Calculated density, formation energy and mean nearest-neighbour distance of 18 crystals that contain sulfur. Method PET-OMat-S, program UPET 0.3.1.

| crystal | structure | density (g/cm³) | formation energy (eV/atom) | mean nearest-neighbour distance (Å) |
|---|---|---|---|---|
| TiS | zinc blende | 3.28 | -0.9744 | 2.360 |
| CaY2SnS6 | P-6m2 | 3.37 | -1.3669 | 2.607 |
| Y2MgSnS6 | P-6m2 | 3.45 | -1.2787 | 2.535 |
| Cr4GaS8 | F-43m | 3.65 | -0.6990 | 2.325 |
| Y2NiSnS6 | P-6m2 | 3.87 | -1.0575 | 2.465 |
| KNi2S2 | I4/mmm | 4.04 | -0.5948 | 2.462 |
| AlGaIn2S6 | R3 | 4.21 | -0.6130 | 2.474 |
| Ba2CaReS6 | I4/m | 4.56 | -1.2369 | 2.578 |
| Ga3Ge2BiS8 | C222 | 4.68 | -0.2650 | 2.482 |
| GaCuSeS | P3m1 | 4.76 | -0.4100 | 2.333 |
| Ba4HgSnS6 | P-3m1 | 4.89 | -1.4077 | 3.072 |
| Sn4Te3S5 | R3m | 4.98 | -0.2611 | 2.703 |
| SnS | rock salt | 5.01 | -0.4247 | 2.924 |
| Zn3Pb2SeS4 | Imm2 | 5.20 | -0.5687 | 2.529 |
| Zn4SeS3 | Cmmm | 5.21 | -0.4632 | 2.570 |
| Sn3TeSeS | Imm2 | 5.72 | -0.3600 | 2.931 |
| Pb2BiAsS6 | C2/m | 5.91 | -0.1195 | 2.576 |
| SnPb2TeS2 | Immm | 6.92 | -0.4279 | 3.002 |

Pb2BiAsS6 has the highest formation energy (-0.1195 eV/atom), and Ba4HgSnS6 has the lowest formation energy (-1.4077 eV/atom). Crystals with a higher formation energy mostly have a higher density. Cr4GaS8 and Ba4HgSnS6 go against this. Cr4GaS8 has the higher formation energy (-0.6990 eV/atom against -1.4077 eV/atom) but a lower density (3.65 g/cm³ against 4.89 g/cm³). 3 crystals contain yttrium. Their mean formation energy is -1.2344 eV/atom, that of the others -0.5884 eV/atom. The formation energy of SnS (-0.4247 eV/atom) is close to that of SnPb2TeS2 (-0.4279 eV/atom), while their density differs clearly, 5.01 g/cm³ against 6.92 g/cm³.